This table covers 11 crystals of space group Cmcm. Its columns give the band gap, formation energy and mean nearest-neighbour distance. The numbers come from r2SCAN+D3(BJ)-ATM calculations run in the unnamed plane-wave code. The mean atomic mass was not computed by the program. It is simply worked out from the formula.

```
crystal   mean atomic mass (u)  band gap (eV)  formation energy (eV/atom)  mean nearest-neighbour distance (Å)
Hf3AlN                  115.29           0.00                     -1.0742                               2.3583
Zr3AlN                   62.93           0.00                     -1.1248                               2.3896
BaPdS2O                  64.77           0.00                     -1.2555                               2.2842
AsPO4                    28.32           1.63                     -1.6854                               1.6227
NaY2CuS4                 49.07           1.15                     -1.9568                               2.5459
KY2CuS4                  51.09           1.16                     -2.0164                               2.5707
BaZnSO                   62.69           2.67                     -2.1104                               2.2782
YSc2N3                   36.81           0.39                     -2.1123                               2.2395
NbPO4                    31.31           0.00                     -2.4162                               1.6240
CaSO4                    22.69           6.98                     -2.4477                               1.6213
VPO4                     24.32           0.60                     -2.5609                               1.6003
```

A pattern appears when we sort by mean atomic mass. As the mean atomic mass becomes higher, the mean nearest-neighbour distance mostly becomes larger. Some crystals may break the pattern. Be careful with this trend. For Hf3AlN, the mean atomic mass is 115.29 u and the mean nearest-neighbour distance is 2.3583 Å. For KY2CuS4, the mean atomic mass is 51.09 u and the mean nearest-neighbour distance is 2.5707 Å. Here the higher mean atomic mass comes with a mean nearest-neighbour distance that is smaller.

Likewise, BaPdS2O and NaY2CuS4 do not fit the tendency. The mean atomic mass of BaPdS2O, 64.77 u, is higher than the 49.07 u of NaY2CuS4. Even so, BaPdS2O has the smaller mean nearest-neighbour distance. Its value is 2.2842 Å, while NaY2CuS4 has 2.5459 Å. The mean nearest-neighbour distance is largest for KY2CuS4. Its value is 2.5707 Å. The mean nearest-neighbour distance is smallest for VPO4. Its value is 1.6003 Å.